Crystals of space group Imma that contain zinc: calculated lattice parameter c, volume per atom and lattice parameter b

Calculations with PET-MAD-S 1.6 in UPET provided the lattice parameter c, volume per atom and lattice parameter b of 6 crystals of space group Imma that contain zinc, which are listed in the table below.

```
crystal,c (Å),volume per atom (Å³),b (Å)
ZnCdSnO4,9.05,12.8,6.396
MgZnCu,7.04,14.8,5.034
ZnCuAu,7.06,15.5,5.527
CaZn2,7.42,20.5,7.329
LaZn2,7.43,22.0,7.690
BaZn2,9.46,27.8,7.771
```

Crystals with a larger lattice parameter b tend to have a larger volume per atom as well. One counterexample is ZnCdSnO4, whose lattice parameter b of 6.396 Å is larger than that of MgZnCu (5.034 Å). Its volume per atom of 12.8 Å³ is nevertheless smaller than the 14.8 Å³ found for MgZnCu. With 27.8 Å³, the volume per atom of BaZn2 is the largest in the table. That of ZnCdSnO4, 12.8 Å³, is the smallest.